This page collects calculated transverse speed of sound and longitudinal speed of sound for 10 crystals that contain oxygen. The calculations used PBE in VASP.

\begin{tabular}{lrrr}
\hline
crystal & structure & transverse speed of sound (km/s) & longitudinal speed of sound (km/s) \\
\hline
ScAl2GaO6 & R3 & 4.68 & 8.6 \\
Mg4SiSnO8 & C2/m & 4.32 & 7.8 \\
Ca2GeO4 & Pbam & 4.08 & 7.2 \\
LaLuAl2O6 & I-42m & 4.02 & 6.9 \\
SiO2 & R32 & 3.67 & 7.1 \\
MgZnO2 & Cm & 3.28 & 6.6 \\
RbTaO3 & P4mm & 2.94 & 4.8 \\
AlGa2InO6 & Cm & 2.83 & 6.0 \\
ScCuTeO & Pmm2 & 2.51 & 4.6 \\
Ge2SnO6 & C2 & 2.00 & 3.5 \\
\hline
\end{tabular}

ScAl2GaO6 has the highest longitudinal speed of sound here (8.6 km/s). Ge2SnO6 has the lowest (3.5 km/s). The transverse speed of sound tends to follow the longitudinal speed of sound. Higher values of one mostly come with higher values of the other. SiO2 and LaLuAl2O6 go against this tendency. SiO2 has the higher longitudinal speed of sound (7.1 km/s against 6.9 km/s), but its transverse speed of sound is lower (3.67 km/s against 4.02 km/s).